# Minimum optical phonon frequency, volume per atom and maximum zone-centre phonon frequency without LO shift of crystals that contain zirconium

The table lists minimum optical phonon frequency, volume per atom and maximum zone-centre phonon frequency without LO shift for 7 crystals that contain zirconium, all calculated at the PET-MAD-S 1.6 level with UPET 0.3.1.

| crystal | min. optical phonon at Γ (cm⁻¹) | volume per atom (Å³) | max. phonon at Γ, no LO shift (cm⁻¹) |
|---|---|---|---|
| Zr2TiN3 (C2/m) | 138.1 | 11.315 | 538 |
| Zr3HfN4 (P-6m2) | 102.2 | 11.901 | 638 |
| ZrWSi4 (C2/m) | 175.9 | 15.071 | 373 |
| ZrTaSi2 (Pmc2_1) | 111.0 | 16.165 | 445 |
| BaZrSeO2 (P4/mmm) | −107.9 | 19.552 | 341 |
| La2ZrS2N2 (P-6m2) | 28.4 | 20.545 | 486 |
| SrZr2PbS6 (Pmm2) | 37.3 | 25.806 | 412 |

Of all entries, SrZr2PbS6 has the largest volume per atom (25.806 Å³) and Zr2TiN3 the smallest (11.315 Å³). Crystals with a larger volume per atom mostly have a lower minimum optical phonon frequency, though not in every case. SrZr2PbS6 and BaZrSeO2 go against this: SrZr2PbS6 has the larger volume per atom (25.806 Å³ against 19.552 Å³), yet its minimum optical phonon frequency is higher, 37.3 cm⁻¹ against −107.9 cm⁻¹. For the phonon table: imaginary frequencies are given as negative numbers. If one is present, this form of the structure is not stable.